**Calculated outward shift of the neighbours and maximum atomic spin moment of point defects in crystals that contain calcium**

This table holds outward shift of the neighbours and maximum atomic spin moment of 11 point defects in crystals that contain calcium, all worked out by calculation in the unnamed code with PBE.

```
crystal	crystal structure	defect	mean outward shift of neighbours (Å)	max. spin moment of an atom (μB)
CaGe2O5	P-1	Ge vacancy (site 3 of 3), cell of 31 atoms	0.173	0.766
CaClF	P6_3/mmc	F vacancy, cell of 23 atoms	0.003	0.054
CaF2	fluorite	F vacancy, cell of 23 atoms	0.017	0.031
Ca3BAsO3	P6_3/mmc	Ca vacancy (6-fold site), cell of 47 atoms	0.127	0.257
CsCaCl3	Cmmm	Ca vacancy, −1.5% biaxial strain in the (110) plane, cell of 29 atoms	0.034	0.210
Ca3VAs2C	P-6m2	As-on-C antisite, cell of 28 atoms	0.506	1.319
CaCrO4	I4_1/amd	Ca vacancy, cell of 35 atoms	0.058	0.142
Ba2CaMoO6	I4/m	Ba vacancy, cell of 29 atoms	0.089	0.421
CaH2	Pnma	H vacancy (11-fold site), cell of 47 atoms	0.010	0.030
CaGa4O7	C2/c	Ga vacancy (site 2 of 2), cell of 23 atoms	0.202	0.645
SrCa2F6	I4/mmm	Sr vacancy, cell of 35 atoms	0.132	0.181
```

The tendency is for the maximum atomic spin moment to be larger in crystals whose outward shift of the neighbours is larger. One exception: the Sr vacancy in SrCa2F6 has a larger outward shift of the neighbours than the Ba vacancy in Ba2CaMoO6, 0.132 Å against 0.089 Å, but a smaller maximum atomic spin moment, 0.181 μB against 0.421 μB.

The smallest maximum atomic spin moment is that of the H vacancy in CaH2, 0.030 μB. The largest is that of the As-on-C antisite in Ca3VAs2C, 1.319 μB. Taking the 3 crystals that contain fluorine, the maximum atomic spin moment averages 0.089 μB, against 0.474 μB for the remainder.